Calculations with BLYP in SIESTA 5.4.2 provided the maximum atomic spin moments of the 10 crystals that contain nickel listed here. The crystal structures were relaxed beforehand with PBEsol. The mean atomic mass is not a calculated result but follows directly from the formula.

| crystal | structure | max. spin moment of an atom (μB) | mean atomic mass (u) |
|---|---|---|---|
| FeNi2Pt | P4/mmm | 2.9 | 92.1 |
| FeNi2Pt | Imma | 3.0 | 92.1 |
| Co6NiPt | P-6m2 | 1.7 | 75.9 |
| CoNi | P4/mmm | 1.6 | 58.8 |
| MnFe2Ni3 | C2/m | 2.8 | 57.1 |
| MnNi | P4/mmm | 2.8 | 56.8 |
| Al3CoNi4Si2 | Amm2 | 0.3 | 43.1 |
| Al5CoNi4 | Cmmm | 0.2 | 42.9 |
| CdNi2O4 | I4_1/a | 0.7 | 42.0 |
| NiO | R-3m | 1.3 | 37.3 |

In general, the mean atomic mass is higher where the maximum atomic spin moment is larger. The tendency fails for MnNi and CoNi. Although MnNi has the larger maximum atomic spin moment, 2.8 μB against 1.6 μB, its mean atomic mass of 56.8 u is lower than the 58.8 u of CoNi. NiO is also an exception: its maximum atomic spin moment is larger than that of Al3CoNi4Si2 (1.3 μB against 0.3 μB), yet its mean atomic mass is lower (37.3 u against 43.1 u).